### Table of calculated volume per atom, formation energy and density of states near the Fermi level: crystals that contain zirconium

For 19 crystals that contain zirconium, the volume per atom, formation energy and density of states near the Fermi level were calculated with r2SCAN, using GPAW. The results are given in the table below.

| crystal | volume per atom (Å³) | formation energy (eV/atom) | DOS within 0.2 eV of the Fermi level (states/eV per atom) |
|---|---|---|---|
| ZrAg (CsCl type) | 20.12 | 0.05 | 1.5 |
| ZrAg (R-3m) | 19.96 | 0.12 | 1.0 |
| ZrWGe2 (P-6m2) | 18.50 | 0.00 | 0.9 |
| LiZr (P4/nmm) | 21.91 | 0.09 | 0.6 |
| Zr6CN3 (R3) | 14.67 | -1.39 | 0.6 |
| ZrTaSi2 (P4/mmm) | 18.15 | -0.39 | 0.5 |
| ZrVC2 (P4/mmm) | 11.11 | -0.60 | 0.5 |
| ZrTiTa2Si4 (Pm) | 15.62 | -0.66 | 0.5 |
| ZrHfV2Si4 (Pmm2) | 15.72 | -0.45 | 0.4 |
| ZrHfTi2Si4 (Pmm2) | 16.47 | -0.53 | 0.4 |
| ZrTi3N4 (Cmmm) | 10.24 | -1.88 | 0.4 |
| ZrNb2N3 (P-3m1) | 11.10 | -1.40 | 0.4 |
| SrZrPI (R3m) | 27.65 | -1.26 | 0.4 |
| Zr2SnC (P6_3/mmc) | 18.02 | -0.92 | 0.4 |
| ZrTi2CN2 (I4/mmm) | 10.77 | -1.55 | 0.4 |
| Zr3HfN4 (C2/m) | 11.92 | -1.94 | 0.3 |
| Zr2TeC (P6_3/mmc) | 18.17 | -1.09 | 0.2 |
| ZrSi3Ge4 (Cm) | 18.75 | 0.00 | 0.2 |
| ZrSi3Ge3C (R3m) | 18.85 | 0.18 | 0.2 |

In most cases, a larger volume per atom goes together with a higher formation energy. One exception: SrZrPI has a larger volume per atom than ZrTaSi2 (27.65 Å³ against 18.15 Å³), while the formation energy of SrZrPI is lower (-1.26 eV/atom against -0.39 eV/atom). The same departure from the tendency is seen for Zr2TeC relative to ZrHfV2Si4. Zr2TeC has a larger volume per atom, 18.17 Å³ as opposed to 15.72 Å³. Its formation energy is nevertheless lower, at -1.09 eV/atom compared with -0.45 eV/atom for ZrHfV2Si4. The mean volume per atom is 11.74 Å³ for the 5 crystals that contain nitrogen, and 18.50 Å³ for all the others. Although ZrWGe2 and Zr2TeC share almost the same volume per atom (18.50 Å³ against 18.17 Å³), the formation energy of ZrWGe2 is 0.00 eV/atom and that of Zr2TeC is -1.09 eV/atom.